Films that contain selenium and their mean nearest-neighbour distance, band gap and surface energy

This covers 11 films that contain selenium. For each one the table gives mean nearest-neighbour distance, band gap and surface energy, calculated with PBEsol in Quantum ESPRESSO 7.5.

```
crystal,crystal structure,film,mean nearest-neighbour distance (Å),band gap (eV),surface energy (J/m²)
TlCu2Se2(101),I4/mmm,11.0 Å,2.542,0.0,0.40
ZrSiSe(100),P4/nmm,5.4 Å,2.638,0.0,1.83
Ir2Se3(010),Pbcn,9.5 Å,2.419,0.0,1.26
Rb2Pd3Se4(010),Fddd,11.1 Å,2.643,0.0,0.77
ZnHg4Se5(11-20),R3m,8.5 Å,2.537,0.7,0.19
Pb3Se2S(001),Immm,12.8 Å,2.847,0.7,0.39
CdSe(110),zinc blende,6.5 Å,2.592,1.4,0.37
Cd2HgSe2S(100),Imm2,4.3 Å,2.517,1.5,0.26
MgCd4Te2Se3(11-20),R3m,8.8 Å,2.620,1.5,0.30
Zn2TeSe(11-20),R3m,6.2 Å,2.446,1.6,0.36
Cs2Se(001),Pnma,16.0 Å,3.461,1.7,0.18
```

If you sort by band gap, the surface energy mostly drops as you go. A larger band gap tends to mean a lower surface energy. Compare Zn2TeSe(11-20) with ZnHg4Se5(11-20). Zn2TeSe(11-20) has a larger band gap (1.6 eV against 0.7 eV). Its surface energy, though, is higher: 0.36 J/m² against 0.19 J/m². The surface energy ranges from 0.18 J/m² for Cs2Se(001) to 1.83 J/m² for ZrSiSe(100).